## Table: density and volume per atom of crystals of space group Cmce

For 12 crystals of space group Cmce, the table lists density and volume per atom. These are calculated values, obtained with LDA in CP2K. Just to be clear, the mean atomic masses are not computed results but are simply derived from the formulae.

| crystal | density (g/cm³) | mean atomic mass (u) | volume per atom (Å³) |
|---|---|---|---|
| InAg3O2 | 7.371 | 78.4 | 17.66 |
| LaSO | 5.553 | 62.3 | 18.64 |
| Ga | 6.244 | 69.7 | 18.54 |
| La2Ni3 | 8.422 | 90.8 | 17.90 |
| ZrTe2 | 6.474 | 115.5 | 29.62 |
| CoGe2 | 8.274 | 68.1 | 13.66 |
| As | 5.911 | 74.9 | 21.05 |
| In | 6.960 | 114.8 | 27.39 |
| SnO | 6.639 | 67.4 | 16.85 |
| InCu3O2 | 6.196 | 56.2 | 15.07 |
| P | 2.911 | 31.0 | 17.67 |
| Bi | 11.372 | 209.0 | 30.52 |

Of all the crystals here, Bi has the highest density (11.372 g/cm³) and P the lowest (2.911 g/cm³). There is a general tendency for the density to be higher where the mean atomic mass is higher. ZrTe2 has a higher mean atomic mass than CoGe2 (115.5 u against 68.1 u), but its density, 6.474 g/cm³, is lower than that of CoGe2, 8.274 g/cm³. You might expect ZrTe2 to be denser than CoGe2, given its heavier atoms. It isn't, because they are spread out more (29.62 Å³ per atom against 13.66 Å³).